### Calculated change in volume per atom and distance to the site's neighbours of zirconium-doped crystals that contain oxygen

We calculated the change in volume per atom and distance to the site's neighbours of 12 zirconium-doped crystals that contain oxygen with MACE-MPA-0. The calculations were run in MACE 0.3.16. The results are in the table.

| crystal | crystal structure | defect | change in volume (%) | mean distance to neighbours (Å) |
|---|---|---|---|---|
| TaFePb2O6 | Fm-3m | Zr-doped, cell of 40 atoms | 1.972 | 2.093 |
| Ba2TiRuO6 | Fm-3m | Zr-doped, cell of 40 atoms | 2.136 | 2.092 |
| YAlO3 | R32 | Zr-doped, cell of 40 atoms | -1.192 | 2.144 |
| ZnO | wurtzite | Zr-doped, cell of 36 atoms | 2.550 | 2.009 |
| Sc2AlInO6 | R3 | Zr-doped, cell of 40 atoms | 0.486 | 2.130 |
| Ba4Nb2O9 | P6_3/m | Zr-doped, cell of 30 atoms | 0.868 | 2.022 |
| YTaO4 | P2/c | Zr-doped, cell of 24 atoms | 2.261 | 2.149 |
| SnSiO4 | Cmmm | Zr-doped, +2% biaxial strain in the (001) plane, cell of 24 atoms | 0.134 | 2.082 |
| Ba2HfTiO6 | Fm-3m | Zr-doped, cell of 40 atoms | 0.476 | 2.130 |
| NaTiO2 | R-3m | Zr-doped, cell of 28 atoms | 2.144 | 2.144 |
| La2ScInO6 | P2_1/c | Zr-doped, cell of 40 atoms | -0.247 | 2.120 |
| TiO2 | Pbca | Zr-doped, cell of 48 atoms | 1.536 | 2.102 |

In this table, the distance to the site's neighbours and the change in volume per atom do not seem to be related. For distance to the site's neighbours, Zr-doped YAlO3 and Zr-doped YTaO4 are almost equal (2.144 Å and 2.149 Å). For change in volume per atom, they are clearly apart (-1.192 % and 2.261 %). Zr-doped YTaO4 has the largest distance to the site's neighbours in the table, at 2.149 Å. Zr-doped ZnO has the smallest distance to the site's neighbours, at 2.009 Å.